**Calculated elastic constant C12 and volume per atom of crystals of four elements**

The table lists the elastic constant C12 and volume per atom of 10 crystals of four elements, all calculated with r2SCAN in VASP 6.6.1.

```
crystal              C12 (GPa)  volume per atom (Å³)
BaSrZr2O6 (P4/mmm)       83.05                 14.59
In2BAsP2 (I-4m2)         37.55                 21.18
KYCdN2 (P-4m2)           59.58                 22.44
SrTiGaIr (F-43m)         90.74                 18.06
Cs2InAgBr6 (Fm-3m)       18.73                 33.89
Sr2InSbO6 (P4/mmm)       85.07                 13.73
Mg4AsBr3Cl2 (P-62m)      38.14                 26.41
Mg2CdTe2Se (P3m1)        31.43                 31.61
Al2CuAgO4 (P-6m2)        86.20                 10.45
YBi2ClO4 (P4/mmm)        96.26                 16.75
```

In most cases, a larger volume per atom went with a lower elastic constant C12. One counterexample was SrTiGaIr, whose volume per atom of 18.06 Å³ was larger than that of BaSrZr2O6, at 14.59 Å³. Its elastic constant C12, 90.74 GPa, was nevertheless higher than the 83.05 GPa found for BaSrZr2O6.

The values for YBi2ClO4 and Sr2InSbO6 did not follow the tendency either. The volume per atom was 16.75 Å³ for YBi2ClO4 and 13.73 Å³ for Sr2InSbO6, so it was larger for YBi2ClO4, and yet the elastic constant C12 of YBi2ClO4, at 96.26 GPa, was higher than the 85.07 GPa of Sr2InSbO6. Averaged over the 4 crystals that contain oxygen, the elastic constant C12 was 87.64 GPa. For the rest it was 46.03 GPa. The elastic constant C12 ranged from 18.73 GPa for Cs2InAgBr6 to 96.26 GPa for YBi2ClO4.